Band gap and effective hole mass calculated for crystals of space group Cmcm that contain oxygen

The table contains 6 crystals of space group Cmcm that contain oxygen together with their band gap and effective hole mass, which were calculated with PBE in CP2K 2026.2. Before these calculations, all structures had been relaxed with PBEsol. No calculation was needed for the mean atomic mass, as it was obtained from the formula of each crystal.

| crystal | band gap (eV) | mean atomic mass (u) | hole mass (mₑ) |
|---|---|---|---|
| RbKHgO2 | 2.22 | 71 | 2.6 |
| Li2SeO4 | 3.54 | 22 | 2.4 |
| Li2SO4 | 6.26 | 16 | 2.3 |
| Y3NbO7 | 2.86 | 43 | 2.1 |
| La3NbO7 | 2.86 | 57 | 2.0 |
| LaY2NbO7 | 3.01 | 47 | 1.9 |

I found that a higher mean atomic mass usually went together with a smaller band gap. An exception to this was LaY2NbO7: its mean atomic mass (47 u) was higher than that of Y3NbO7 (43 u), but its band gap (3.01 eV) was larger than that of Y3NbO7 (2.86 eV).